# Distance to the site's neighbours, change in volume per atom and density of states near the Fermi level of point defects in crystals that contain nickel

Each row gives one of 13 point defects in crystals that contain nickel, with the distance to the site's neighbours, change in volume per atom and density of states near the Fermi level calculated with PBE in the unnamed code.

```
crystal    crystal structure                      defect  mean distance to neighbours (Å)  change in volume (%)  DOS within 0.4 eV of the Fermi level (states/eV per atom)
LaNiC2                  Amm2   B-doped, cell of 32 atoms                           1.4589                   0.4                                                       0.43
NiAgO2                  R-3m                      25% Ge                           1.9383                   2.3                                                       0.33
NiSi2               fluorite  Ga-doped, cell of 24 atoms                           2.4125                   0.4                                                       0.27
Al2NiRu              Heusler  Mn-doped, cell of 32 atoms                           2.5140                   0.2                                                       0.42
NiMoP2              P6_3/mmc   W-doped, cell of 32 atoms                           2.5534                   0.1                                                       0.34
NiSi                    Pnma  Ti-doped, cell of 32 atoms                           2.5930                   2.3                                                       0.38
Ni3Pd                 P4/mmm                    12.5% Ag                           2.6667                   0.5                                                       1.52
Al2NiCu                   Cm                      25% Fe                           2.6735                  -1.0                                                       0.35
Cd2Ni3Sn2               C2/m                      10% In                           2.6974                   0.0                                                       0.62
NiIr11                 P-6m2                    2.27% Cu                           2.7257                  -0.3                                                       1.26
Ni3W2Si             P6_3/mmc                    8.33% Nb                           2.8079                   0.6                                                       0.98
Zr2Ni                 I4/mcm                    12.5% Ag                           2.8366                   2.1                                                       1.20
La7Ni3                P6_3mc                    16.7% Pd                           3.0289                   1.4                                                       1.19
```

The density of states near the Fermi level and the distance to the site's neighbours mostly rise together across the table. B-doped LaNiC2 has a higher density of states near the Fermi level than W-doped NiMoP2 (0.43 states/eV per atom against 0.34 states/eV per atom). Its distance to the site's neighbours, at 1.4589 Å, is nevertheless smaller than the 2.5534 Å of W-doped NiMoP2.

Ni3Pd with 12.5% Ag and Ni3W2Si with 8.33% Nb form a further exception: Ni3Pd with 12.5% Ag has the higher density of states near the Fermi level (1.52 states/eV per atom against 0.98 states/eV per atom), yet its distance to the site's neighbours is smaller than that of Ni3W2Si with 8.33% Nb (2.6667 Å against 2.8079 Å). At 1.52 states/eV per atom, the density of states near the Fermi level of Ni3Pd with 12.5% Ag is the highest in the table. That of Ga-doped NiSi2, at 0.27 states/eV per atom, is the lowest.